Below are 14 crystals of space group P4/nmm. Their mean nearest-neighbour distance and density were calculated using LDA as implemented in VASP. LDA typically underestimates volumes slightly, and the densities are correspondingly a little too high.

\begin{tabular}{lrr}
\hline
crystal & mean nearest-neighbour distance (Å) & density (g/cm³) \\
\hline
LiNiBC & 1.747 & 3.521 \\
MgCdO2 & 2.097 & 6.318 \\
TiTaN & 2.121 & 11.165 \\
TaNbN & 2.191 & 12.499 \\
P2Se2O & 2.224 & 4.867 \\
PbO & 2.303 & 9.759 \\
CeRuPO & 2.303 & 7.856 \\
Be2CdGe2 & 2.429 & 6.164 \\
CuBiTeO & 2.466 & 9.295 \\
ZrCuGe2 & 2.575 & 7.868 \\
ThTeO & 2.682 & 10.042 \\
BaCdSbF & 2.751 & 6.761 \\
NaCdSi & 2.807 & 4.188 \\
NaSiSn & 2.825 & 3.703 \\
\hline
\end{tabular}

The density and the mean nearest-neighbour distance do not appear to be related here in any clear way.